## Minimum optical phonon frequency and volume per atom for a set of crystals that contain magnesium

For 10 crystals that contain magnesium, the minimum optical phonon frequency and volume per atom were calculated with PBEsol using VASP 6.6.1 and are given below.

| crystal | min. optical phonon at Γ (cm⁻¹) | volume per atom (Å³) |
|---|---|---|
| CaMg2Pb (P4/mmm) | 78 | 27.14 |
| KMg2InS4 (I-42m) | 83 | 24.54 |
| MgFeF4 (Cmmm) | -76 | 11.44 |
| Mg6CdO7 (I4/mmm) | 85 | 10.06 |
| Mg2Zn2CdSe5 (I-4m2) | 44 | 24.99 |
| Mg2ZnO3 (Pmmm) | 122 | 9.48 |
| Mg2Sb (antifluorite) | 168 | 26.82 |
| MgPbO2 (P4/nmm) | -92 | 18.01 |
| MgIr2O4 (spinel) | 127 | 11.59 |
| MgHg2Te3 (P3m1) | 19 | 34.21 |

The minimum optical phonon frequency and the volume per atom vary largely independently of each other in the table. With 168 cm⁻¹, the minimum optical phonon frequency of Mg2Sb is the highest in the table. That of MgPbO2, -92 cm⁻¹, is the lowest. In the table, negative phonon frequencies denote imaginary frequencies, which indicate that the structure is not stable in this form.